## Change in volume per atom and distance to the site's neighbours for point defects in crystals that contain silicon

The table lists the change in volume per atom and distance to the site's neighbours of 11 point defects in crystals that contain silicon, calculated with PBEsol in VASP.

\begin{tabular}{lrrrr}
\hline
crystal & crystal structure & defect & change in volume (\%) & mean distance to neighbours (Å) \\
\hline
SiGe2Sn3N8 & Pm & 12.5\% S & 11.528 & 2.346 \\
SrSi2 & P4\_132 & 6.25\% Ba & 0.674 & 3.305 \\
SiC & wurtzite & 25\% Al, −0.5\% biaxial strain in the (0001) plane & 3.522 & 1.990 \\
SnSiO4 & P2 & 4.17\% Cl & 3.963 & 2.196 \\
ZnSiO3 & R3m & 16.7\% N & 0.422 & 1.808 \\
SiGe & P-6m2 & 25\% In & 6.854 & 2.633 \\
Si5Ge & P2/m & 5\% B & -3.946 & 2.056 \\
Si13Ge & R3m & 2.56\% P & -0.642 & 2.337 \\
SiGe5N8 & Pm & 10\% Al & 0.354 & 1.855 \\
Si5SnC6 & P3m1 & 5.56\% N & -0.582 & 1.930 \\
SiGe2Sn & P-4m2 & 12.5\% Ga & -1.566 & 2.440 \\
\hline
\end{tabular}

Across the table the change in volume per atom ranges from -3.946 % for Si5Ge with 5% B to 11.528 % for SiGe2Sn3N8 with 12.5% S. No clear trend connects the distance to the site's neighbours with the change in volume per atom here. With a distance to the site's neighbours of 2.346 Å for SiGe2Sn3N8 with 12.5% S and 2.337 Å for Si13Ge with 2.56% P, the two are close in distance to the site's neighbours, yet their changes in volume per atom differ clearly: 11.528 % against -0.642 %.